The table below lists the elastic constant C12 and formation energy of 7 crystals that contain sulfur. All values were calculated with PBEsol using VASP.

| crystal | structure | C12 (GPa) | formation energy (eV/atom) |
|---|---|---|---|
| Ge3SeS2 | P-3m1 | 28.7 | -0.26 |
| In2NiS4 | spinel | 56.6 | -0.43 |
| LiSbS2 | R-3m | 32.8 | -0.70 |
| Sc2Ni3S2 | R-3m | 75.6 | -0.85 |
| MgPbSeS | P-6m2 | 44.8 | -0.87 |
| MgSc2S4 | spinel | 65.8 | -1.82 |
| SmS | rock salt | 9.1 | -2.26 |

If we compare the elastic constant C12 with the formation energy, no clear pattern appears in this set of crystals. The elastic constant C12 of Sc2Ni3S2, 75.6 GPa, is the highest in the table, while that of SmS, 9.1 GPa, is the lowest.